**Calculated distance to the site's neighbours and change in volume per atom of point defects in crystals that contain silver**

Below you will find 11 point defects in crystals that contain silver. Their distance to the site's neighbours and change in volume per atom were computed with r2SCAN+SOC in the unnamed plane-wave code.

\begin{tabular}{lrrrr}
\hline
crystal & crystal structure & defect & mean distance to neighbours (Å) & change in volume (\%) \\
\hline
CdAg2GeTe2Se2 & C2 & Pb-doped, cell of 32 atoms & 3.012 & 2.326 \\
Li4Ag2PbBi & R3m & In-doped, cell of 32 atoms & 2.955 & 2.348 \\
Ag & fcc & 3.7\% Pd & 2.882 & -0.424 \\
Cu3Ag3Sn2 & Pm & 16.7\% Ni & 2.802 & -3.463 \\
VAg3Te4 & P-43m & 12.5\% Bi & 2.790 & 0.044 \\
AgInTe2 & P-4m2 & Ga-doped, cell of 32 atoms & 2.669 & -1.261 \\
AgPtBi2 & P-3m1 & Si-doped, cell of 36 atoms & 2.559 & -1.649 \\
CuAg2PSe4 & I-4 & Ge-doped, cell of 40 atoms & 2.382 & 0.572 \\
Ag2S3 & Fdd2 & Cu-doped, cell of 30 atoms & 2.231 & -6.133 \\
BeAg2SiS4 & I-4 & Ge-doped, cell of 40 atoms & 2.229 & 0.677 \\
AlAgO2 & R-3m & Pb-doped, cell of 28 atoms & 2.202 & 7.119 \\
\hline
\end{tabular}

In this table there is no clear relation between change in volume per atom and distance to the site's neighbours. Among these crystals, Pb-doped AlAgO2 has the largest change in volume per atom (7.119 %) and Cu-doped Ag2S3 the smallest (-6.133 %).